Calculated maximum gap near the Fermi level, change in volume per atom and distance to the site's neighbours of point defects in crystals that contain tungsten

The following 8 point defects in crystals that contain tungsten were calculated with rev-vdW-DF2, using CP2K. For each crystal the table shows the maximum gap near the Fermi level, change in volume per atom and distance to the site's neighbours.

```
crystal    crystal structure                                                                defect  max. gap near the Fermi level (eV)  change in volume (%)  mean distance to neighbours (Å)
W2TeS3                Pmn2_1                                             P-doped, cell of 24 atoms                                 0.6                  -2.7                           2.4400
WS2                      R3m                                                                 25% V                                 0.7                  -2.2                           2.3668
WMoTe4                 P-3m1                                                               4.17% P                                 0.2                  -1.5                           2.4286
W4SeS7                    Pm                                                               14.3% P                                 0.5                  -1.1                           2.4326
WSeS                   P-3m1  As-doped, +1.5% biaxial strain in the (0001) plane, cell of 24 atoms                                 0.5                  -0.5                           2.5488
WMoS4                  P-6m2                                                              2.78% Cl                                 0.7                   0.0                           2.5139
WMoTe2Se2              P-6m2                                            Bi-doped, cell of 24 atoms                                 0.2                   0.1                           2.9036
WMoSe3S                 P3m1                                                                25% Bi                                 0.9                   4.5                           2.8859
```

In this table there is no clear relation between the maximum gap near the Fermi level and the change in volume per atom. If we separate out the 3 crystals that contain tellurium, their mean maximum gap near the Fermi level comes to 0.3 eV, against 0.7 eV for the rest.